Calculated lattice parameter b, lattice parameter a and effective electron mass of crystals of space group P2/m

Here we collect 14 crystals of space group P2/m together with their lattice parameter b, lattice parameter a and effective electron mass. Every value was calculated with PBE, using the unnamed code.

| crystal | b (Å) | a (Å) | electron mass (mₑ) |
|---|---|---|---|
| TiSi3O8 | 2.75 | 4.34 | 1.09 |
| ZrSi3O8 | 2.83 | 4.38 | 0.83 |
| LiLaZrTiO6 | 4.08 | 5.46 | 0.75 |
| La4N3F3 | 3.93 | 6.49 | 0.62 |
| Zr3GeO8 | 3.20 | 4.79 | 0.59 |
| Si3GeO8 | 2.74 | 4.29 | 0.44 |
| Ca4SnPbO8 | 3.36 | 5.84 | 0.43 |
| Si3SnO8 | 2.83 | 4.35 | 0.39 |
| Sc5InN6 | 3.22 | 5.57 | 0.28 |
| SiGe3O8 | 2.85 | 4.42 | 0.27 |
| SiGe2SnO8 | 2.94 | 4.48 | 0.24 |
| SiGeSn2O8 | 3.03 | 4.59 | 0.21 |
| SiSn3O8 | 3.12 | 4.65 | 0.21 |
| Ca3Mg3N4 | 3.78 | 5.75 | 0.13 |

Of all the crystals in the table, TiSi3O8 has the largest effective electron mass, 1.09 mₑ, and Ca3Mg3N4 the smallest, 0.13 mₑ. In this table, the lattice parameter a and the effective electron mass show no clear relation to each other.